**Phosphorus-doped crystals: density of states near the Fermi level, substitution energy and change in volume per atom**

For 8 phosphorus-doped crystals I have computed the density of states near the Fermi level, substitution energy and change in volume per atom with r2SCAN+D3(BJ), using the unnamed plane-wave code. The results are collected in the table below.

| crystal | crystal structure | defect | DOS within 0.4 eV of the Fermi level (states/eV per atom) | substitution energy (eV) | change in volume (%) |
|---|---|---|---|---|---|
| Pt3SnSe6S2 | P3m1 | P-doped, cell of 48 atoms | 0.14 | 0.55 | −1.11 |
| TiPt3Se7S | Pm | P-doped, cell of 24 atoms | 0.19 | 0.62 | −4.15 |
| Zr2Hf2NbN5 | R3m | P-doped, cell of 40 atoms | 0.30 | 2.44 | 2.62 |
| Ta2W2TeS7 | P3m1 | P-doped, cell of 36 atoms | 0.34 | 2.27 | −0.12 |
| VMo3Te8 | Pm | P-doped, cell of 24 atoms | 0.39 | 0.46 | −1.59 |
| WMo2SnTe8 | Pm | P-doped, cell of 24 atoms | 0.42 | 0.38 | −1.41 |
| NbWSeS3 | Cm | P-doped, cell of 24 atoms | 0.43 | 1.59 | −0.55 |
| TaSe2 | P6_3/mmc | P-doped, cell of 36 atoms | 0.52 | 0.82 | −0.57 |

For these crystals, density of states near the Fermi level and change in volume per atom seem to vary independently of one another. If I take only the 4 crystals that contain sulfur, the mean density of states near the Fermi level comes to 0.28 states/eV per atom. The remaining crystals give a mean of 0.41 states/eV per atom. The density of states near the Fermi level ranges from 0.14 states/eV per atom for P-doped Pt3SnSe6S2 to 0.52 states/eV per atom for P-doped TaSe2.